6 crystals that contain zirconium, each with its minimum direct gap and effective electron mass. The numbers come from my LDA calculations in GPAW. Before computing the values, I relaxed the structures with r2SCAN+D3(BJ).

| crystal | structure | minimum direct gap (eV) | electron mass (mₑ) |
|---|---|---|---|
| ZrSn3S8 | P2/m | 0.9 | 0.522 |
| ZrPtSe2S2 | Pm | 0.6 | 0.357 |
| ZrHfSe3S | Cm | 0.4 | 0.432 |
| ZrSeS | C2/m | 0.6 | 0.566 |
| ZrSeS2 | Pm | 0.8 | 0.688 |
| ZrHfSn2S8 | Pm | 1.1 | 0.703 |

The effective electron mass ranges from 0.357 mₑ for ZrPtSe2S2 to 0.703 mₑ for ZrHfSn2S8. Where the minimum direct gap is larger, the effective electron mass is mostly larger as well. ZrSn3S8 and ZrSeS go against this. ZrSn3S8 has the larger minimum direct gap (0.9 eV against 0.6 eV), yet its effective electron mass is smaller: 0.522 mₑ against 0.566 mₑ.